**Calculated mean nearest-neighbour distance and band gap for crystals that contain sodium**

Below are 11 crystals that contain sodium. For each, the mean nearest-neighbour distance and band gap were calculated with PBEsol, using GPAW.

```
crystal	structure	mean nearest-neighbour distance (Å)	band gap (eV)
Na2CrO4	Cmcm	1.84	2.8
BaNaCeBiO6	F-43m	2.29	2.1
NaLiSi2	Imm2	2.52	0.0
Na2Mg3P2S	P4/mmm	2.62	0.0
NaTiSe2	R-3m	2.67	0.0
Na2Se	Pn-3m	2.70	1.4
NaAgCl2	R-3m	2.75	2.4
Na4Br3Cl	Pm-3m	2.93	4.3
NaBiTe2	I4_1/amd	3.11	0.4
Na3Sb	Pmm2	3.26	0.0
K5NaSb2	P3m1	3.38	0.4
```

No clear connection between the mean nearest-neighbour distance and the band gap can be seen here.